# Lattice parameter c, density of states near the Fermi level and mean nearest-neighbour distance of crystals of the CdI2 type that contain nitrogen

The following table brings together 6 crystals of the CdI2 type that contain nitrogen, with lattice parameter c, density of states near the Fermi level and mean nearest-neighbour distance for each, as calculated with PBEsol in the program Quantum ESPRESSO.

\begin{tabular}{lrrr}
\hline
crystal & c (Å) & DOS within 0.2 eV of the Fermi level (states/eV per atom) & mean nearest-neighbour distance (Å) \\
\hline
Nb2N & 4.80 & 0.37 & 2.1525 \\
Ta2N & 4.82 & 0.37 & 2.1579 \\
V2N & 4.38 & 0.55 & 1.9760 \\
W2N & 5.31 & 0.65 & 2.1569 \\
Mo2N & 5.10 & 0.74 & 2.1263 \\
Ti2N & 4.75 & 1.08 & 2.0712 \\
\hline
\end{tabular}

In most cases, the crystals with the larger lattice parameter c are also the ones with the larger mean nearest-neighbour distance. W2N and Ta2N go against the tendency: W2N has the larger lattice parameter c of the two (5.31 Å against 4.82 Å), while its mean nearest-neighbour distance is smaller (2.1569 Å against 2.1579 Å).